Calculated mean nearest-neighbour distance and surface energy of films with (11-20) faces

Values of mean nearest-neighbour distance and surface energy are given for 14 films with (11-20) faces. All were calculated with r2SCAN in the unnamed plane-wave code.

```
crystal	crystal structure	film	mean nearest-neighbour distance (Å)	surface energy (J/m²)
V2C(11-20)	CdI2 type	7.1 Å	1.97	3.67
TiTaAlC(11-20)	P6_3mc	7.7 Å	2.25	2.86
SiC(11-20)	R-3m	13.9 Å	1.72	2.74
CoAgO2(11-20)	R-3m	4.3 Å	1.90	1.77
BP(11-20)	wurtzite	7.9 Å	1.91	1.75
Al6Ni2CuPt(11-20)	P3m1	4.1 Å	2.44	1.63
SrCaCu2P2(11-20)	P-3m1	6.0 Å	2.48	1.16
Ni2SbAs(11-20)	P-6m2	5.6 Å	2.39	1.09
Si3C(11-20)	R3m	6.6 Å	1.97	1.09
Al5As3P2(11-20)	R3m	8.0 Å	2.38	0.90
In3AsP2(11-20)	P3m1	6.4 Å	2.55	0.70
Ga2SbAs(11-20)	P3m1	8.4 Å	2.48	0.47
Cd2TeSe(11-20)	P3m1	9.1 Å	2.66	0.24
ZnCdTe2(11-20)	P3m1	13.3 Å	2.67	0.22
```

The mean nearest-neighbour distance is largest for ZnCdTe2(11-20) (2.67 Å) and smallest for SiC(11-20) (1.72 Å). The table shows a tendency for the mean nearest-neighbour distance to be smaller in crystals whose surface energy is higher. Against the trend, TiTaAlC(11-20), although its surface energy (2.86 J/m²) is higher than that of BP(11-20) (1.75 J/m²), has a mean nearest-neighbour distance of 2.25 Å, which is larger than the 1.91 Å of BP(11-20).